**Calculated bulk modulus and volume per atom of crystals of four elements**

Calculations with PET-OMat-S in UPET 0.3.1 gave the bulk modulus and volume per atom shown here for 12 crystals of four elements.

```
crystal       structure  bulk modulus (GPa)  volume per atom (Å³)
Ta4WCN4            P3m1                 333                 10.95
Ta4W2CN5             Pm                 320                 11.40
Zr2Hf3CN4           R3m                 242                 12.04
Mn2CoNi12Pd      I4/mmm                 182                 11.36
Al8Fe4Co3Ni       Pm-3m                 172                 11.69
TiNi6Si3Ge3       P-6m2                 157                 12.67
Ca4Mn2Ga2O11     P4/mmm                 136                 11.73
LiMgPdSn          P-42m                  67                 17.48
AlPbAsSe         P4/mmm                  56                 24.53
MgSc2V2Cd          Cmmm                  56                 19.77
Ga4BiSbAs2         Pmm2                  46                 27.68
Ba2CuMoSe6         I4/m                  45                 26.67
```

The bulk modulus is highest for Ta4WCN4 (333 GPa) and lowest for Ba2CuMoSe6 (45 GPa). The table shows a tendency for the bulk modulus to be lower in crystals whose volume per atom is larger.

Against the trend, Zr2Hf3CN4, although its volume per atom (12.04 Å³) is larger than that of Al8Fe4Co3Ni (11.69 Å³), has a bulk modulus of 242 GPa, which is higher than the 172 GPa of Al8Fe4Co3Ni. Mean bulk modulus: 298 GPa for the 3 crystals that contain carbon, 102 GPa for the rest. Ta4W2CN5 and Mn2CoNi12Pd have nearly the same volume per atom (11.40 Å³ and 11.36 Å³), but their bulk modulus differs clearly: 320 GPa and 182 GPa.